# Results for crystals that contain selenium: elastic constant C12 and formation energy

Listed below are the elastic constant C12 and formation energy of 17 crystals that contain selenium. The numbers come from calculations with MACE-MPA-0 as the method and MACE 0.3.16 as the code.

```
crystal     structure  C12 (GPa)  formation energy (eV/atom)
Mg3SeO6           R-3      83.49                       -2.09
Mg6TeSeS4          R3      43.28                       -1.29
Mg4TeSe2S       I-42m      40.10                       -1.20
Rb4TiSe4        P-43m       6.86                       -1.19
Sc2AlGaSe6         R3      34.63                       -1.15
Mg5PbSe6         P3m1      34.86                       -1.11
ZrSiSe         P4/nmm      71.27                       -1.09
ScPbSe2I        I-4m2      34.00                       -1.01
Mg2TiGeSe6         R3      53.38                       -0.78
Zn5CdSe4S2         R3      44.03                       -0.71
InMo4Se8        F-43m      56.44                       -0.56
SnPb4Se5       I4/mmm      44.26                       -0.55
ZnSnSeS           R3m      27.13                       -0.47
ZnHgTeSe         P3m1      34.80                       -0.34
CrCoTeSe         P3m1      63.01                       -0.12
FeCuSe2          P3m1      45.34                       -0.11
Pt2SeO         P4/mmm     155.28                        0.37
```

Of all crystals in the table, Pt2SeO has the highest formation energy, at 0.37 eV/atom, and Mg3SeO6 the lowest, at -2.09 eV/atom. The elastic constant C12 and the formation energy show no clear relation in this table. For the 5 crystals that contain magnesium, the formation energy averages -1.29 eV/atom. The others average -0.58 eV/atom.